# Distance to the site's neighbours and change in volume per atom across point defects in crystals that contain calcium

This covers 14 point defects in crystals that contain calcium. For each one the table gives distance to the site's neighbours and change in volume per atom, calculated with PET-MAD-S 1.6 in UPET 0.3.1.

| crystal | crystal structure | defect | mean distance to neighbours (Å) | change in volume (%) |
|---|---|---|---|---|
| Ca4InBi | P4mm | Sc-doped, cell of 24 atoms | 3.714 | -2.219 |
| CaHgGeSb2 | P-6m2 | Na-doped, cell of 30 atoms | 3.613 | -0.019 |
| Ca4Ag2PbBi | R-3m | Au-doped, cell of 32 atoms | 3.509 | -0.230 |
| CaPt2 | cubic Laves | Sc-doped, cell of 24 atoms | 3.175 | -1.164 |
| Ca2Pd3Ge | R-3m | 12.5% Zr | 3.156 | -1.204 |
| CaZnCd | Ima2 | 25% Au | 3.066 | -2.333 |
| CaNi2 | cubic Laves | Sr-doped, cell of 24 atoms | 3.027 | 1.276 |
| Ca4In4SbAs3 | R3m | Si-doped, cell of 48 atoms | 2.969 | -0.908 |
| CaMg2Sb2 | P-3m1 | 8.33% Ge | 2.872 | -1.112 |
| CaAl2 | cubic Laves | Si-doped, cell of 24 atoms | 2.835 | -1.200 |
| SrCaAl4Si4 | P2/m | 12.5% In | 2.657 | 1.825 |
| Ca2Y2As2C | P-6m2 | N-doped, cell of 28 atoms | 2.459 | -1.035 |
| CaSeO4 | I4_1/a | In-doped, cell of 24 atoms | 2.373 | -2.949 |
| CaCd3O4 | P4/mmm | 16.7% Sb | 2.368 | 3.226 |

The largest distance to the site's neighbours in the table belongs to Sc-doped Ca4InBi (3.714 Å). The smallest belongs to CaCd3O4 with 16.7% Sb (2.368 Å). There is no clear trend between distance to the site's neighbours and change in volume per atom in these crystals. In-doped CaSeO4 and CaCd3O4 with 16.7% Sb have nearly the same distance to the site's neighbours, 2.373 Å and 2.368 Å. Their changes in volume per atom differ clearly: -2.949 % against 3.226 %.